## Electron affinity, minimum direct gap and ionisation energy across films that contain zinc

We run PBE+D3 calculations in VASP on 10 films that contain zinc and collect their electron affinity, minimum direct gap and ionisation energy in the table below. We don't relax the structures in these runs. That step uses PBEsol, a different method, and happens first.

| crystal | crystal structure | film | electron affinity (eV) | minimum direct gap (eV) | ionisation energy (eV) |
|---|---|---|---|---|---|
| ZnGeN2(11-20) | R3m | 9.5 Å | 5.0 | 0.315 | 5.313 |
| Zn3CdO4(11-20) | P3m1 | 8.2 Å | 4.8 | 0.999 | 5.847 |
| ZnSnTeC(11-20) | R3m | 7.6 Å | 4.3 | 0.671 | 4.778 |
| Zn2NCl(010) | Pna2_1 | 10.9 Å | 4.0 | 2.333 | 6.230 |
| Zn2CdHgS4(010) | Cm | 5.9 Å | 4.0 | 2.047 | 6.004 |
| HgZnTe2(11-20) | R3m | 8.9 Å | 3.9 | 1.128 | 5.039 |
| Zn2CdTe2Se(11-20) | P3m1 | 8.5 Å | 3.7 | 1.651 | 5.345 |
| ZnS(10-10) | wurtzite | 13.1 Å | 3.6 | 2.334 | 5.933 |
| MgZnO2(11-20) | P3m1 | 9.8 Å | 3.6 | 2.113 | 5.690 |
| MgZnHgTe3(11-20) | P3m1 | 4.5 Å | 3.3 | 2.061 | 5.364 |

The minimum direct gap runs from 0.315 eV for ZnGeN2(11-20) up to 2.334 eV for ZnS(10-10). Electron affinity and minimum direct gap tend to pull in opposite directions here: a larger electron affinity usually comes with a smaller minimum direct gap. One exception shows up with Zn2NCl(010) and Zn2CdTe2Se(11-20): Zn2NCl(010) has the larger electron affinity (4.0 eV against 3.7 eV), and still its minimum direct gap is larger, 2.333 eV against 1.651 eV.